**Calculated volume per atom, elastic constant C44 and Debye temperature of crystals that contain palladium**

For each of 12 crystals that contain palladium, the volume per atom, elastic constant C44 and Debye temperature given in the table were obtained from EAM calculations carried out with LAMMPS.

```json
[
  {"crystal": "CoNi6Pd", "structure": "P4/mmm", "volume per atom (Å³)": 11.487, "C44 (GPa)": 102.6, "elastic Debye temperature (K)": 404.60},
  {"crystal": "Fe3Pd2", "structure": "I4/mmm", "volume per atom (Å³)": 12.748, "C44 (GPa)": 102.3, "elastic Debye temperature (K)": 315.72},
  {"crystal": "FeCo2Ni4Pd", "structure": "P-4m2", "volume per atom (Å³)": 11.612, "C44 (GPa)": 100.2, "elastic Debye temperature (K)": 382.12},
  {"crystal": "Fe3Pd4Pt", "structure": "P4/mmm", "volume per atom (Å³)": 13.565, "C44 (GPa)": 90.8, "elastic Debye temperature (K)": 316.28},
  {"crystal": "Ni2PdPt", "structure": "I4/mmm", "volume per atom (Å³)": 12.764, "C44 (GPa)": 89.6, "elastic Debye temperature (K)": 290.57},
  {"crystal": "Ni2Pd", "structure": "I4/mmm", "volume per atom (Å³)": 12.380, "C44 (GPa)": 82.4, "elastic Debye temperature (K)": 336.12},
  {"crystal": "FeNiPd2", "structure": "P4/mmm", "volume per atom (Å³)": 13.263, "C44 (GPa)": 82.2, "elastic Debye temperature (K)": 314.50},
  {"crystal": "FeNi2Pd", "structure": "P4/mmm", "volume per atom (Å³)": 12.255, "C44 (GPa)": 82.0, "elastic Debye temperature (K)": 340.62},
  {"crystal": "Ni2PdPt", "structure": "I-4m2", "volume per atom (Å³)": 12.781, "C44 (GPa)": 80.0, "elastic Debye temperature (K)": 283.25},
  {"crystal": "Pd2Pt7", "structure": "P-31m", "volume per atom (Å³)": 14.918, "C44 (GPa)": 57.3, "elastic Debye temperature (K)": 247.78},
  {"crystal": "Fe2CoPd", "structure": "R3m", "volume per atom (Å³)": 12.519, "C44 (GPa)": 44.3, "elastic Debye temperature (K)": 330.83},
  {"crystal": "FePd", "structure": "WC type", "volume per atom (Å³)": 13.310, "C44 (GPa)": 36.3, "elastic Debye temperature (K)": 303.70}
]
```

Crystals with a higher Debye temperature tend to have a smaller volume per atom, although the trend is not without exceptions. One departure from the trend concerns Fe3Pd4Pt and Ni2PdPt (I4/mmm). With 316.28 K against 290.57 K, Fe3Pd4Pt has the higher Debye temperature, but its volume per atom (13.565 Å³) is larger than that of Ni2PdPt (I4/mmm) (12.764 Å³). Another departure is seen for FePd relative to Ni2PdPt (I-4m2), where a higher Debye temperature of 303.70 K, against 283.25 K, is accompanied by a volume per atom that is larger (13.310 Å³ as opposed to 12.781 Å³ for Ni2PdPt (I-4m2)). With a Debye temperature of 404.60 K, CoNi6Pd stands at the top of the set. Pd2Pt7 stands at the bottom, with 247.78 K.